Included here are 12 point defects in crystals that contain carbon, each with its density of states near the Fermi level and distance to the site's neighbours. The calculations were carried out in VASP at the PBE level.

| crystal | crystal structure | defect | DOS within 0.4 eV of the Fermi level (states/eV per atom) | mean distance to neighbours (Å) |
|---|---|---|---|---|
| MoSiC2 | P3m1 | 25% Ga | 0.45 | 2.006 |
| TiTa7C8 | Pmmm | 7.14% W | 0.32 | 2.225 |
| HfTiC2 | R-3m | 25% Nb | 0.19 | 2.248 |
| Ta5NbC6 | Pmmm | 10% Mo | 0.34 | 2.251 |
| TiTa2C3 | C2/m | N-doped, −0.75% biaxial strain in the (11-20) plane, cell of 24 atoms | 0.32 | 2.257 |
| Hf2Al4C5 | R-3m | Mo-doped, cell of 33 atoms | 0.19 | 2.311 |
| Si2GeSnC2 | P3m1 | 25% Ga | 0.13 | 2.314 |
| Hf2VC3 | P2/m | 12.5% Sc | 0.33 | 2.346 |
| TaNbC2 | P4/mmm | Pb-doped, cell of 32 atoms | 0.35 | 2.358 |
| ZrHfC2 | P4/mmm | 12.5% O | 0.20 | 2.369 |
| ZrTiC2 | R-3m | 25% P | 0.22 | 2.588 |
| Ta5Al2C3 | R-3m | 25% Ge | 0.31 | 2.942 |

Across these entries, density of states near the Fermi level does not follow distance to the site's neighbours in any obvious way. The values of distance to the site's neighbours span from 2.006 Å (MoSiC2 with 25% Ga) up to 2.942 Å (Ta5Al2C3 with 25% Ge).